# Results: elastic constant C33, lattice parameter a and elastic constant C44 of crystals of space group R3m

For 9 crystals of space group R3m, we calculated the elastic constant C33, lattice parameter a and elastic constant C44 with PET-MAD-S 1.6+D3(BJ) in UPET 0.3.1, and the results are collected below. No calculation is needed for the mean atomic mass, which is fixed by the chemical formula.

| crystal | C33 (GPa) | a (Å) | mean atomic mass (u) | C44 (GPa) |
|---|---|---|---|---|
| ZnCdAsI | 45.1 | 4.4169 | 95 | 6.4 |
| Zn4Te3Se | 98.2 | 4.2179 | 90 | 22.6 |
| ZnInAsSe | 106.2 | 4.1678 | 84 | 22.6 |
| Al7Sb4P3 | 128.6 | 4.1250 | 55 | 30.6 |
| ZnPbSe2 | 24.1 | 4.0614 | 108 | 5.2 |
| MgZn6Se7 | 113.6 | 4.0070 | 69 | 23.2 |
| Si4SnC5 | 484.0 | 3.1728 | 29 | 122.8 |
| Y2Sc3Al2N7 | 447.4 | 3.1623 | 33 | 152.4 |
| Si6SnC7 | 490.0 | 3.1446 | 27 | 129.7 |

Of all the entries, Y2Sc3Al2N7 comes out with the highest elastic constant C44 (152.4 GPa) and ZnPbSe2 with the lowest elastic constant C44 (5.2 GPa). A higher elastic constant C44 tends to go with a lower mean atomic mass, although not in every case. One exception is Y2Sc3Al2N7 against Si4SnC5: Y2Sc3Al2N7 has the higher elastic constant C44 (152.4 GPa against 122.8 GPa), yet its mean atomic mass is higher, at 33 u compared with 29 u. Taking only the 5 crystals that contain zinc, the mean elastic constant C44 is 16.0 GPa. For the others it is 108.9 GPa.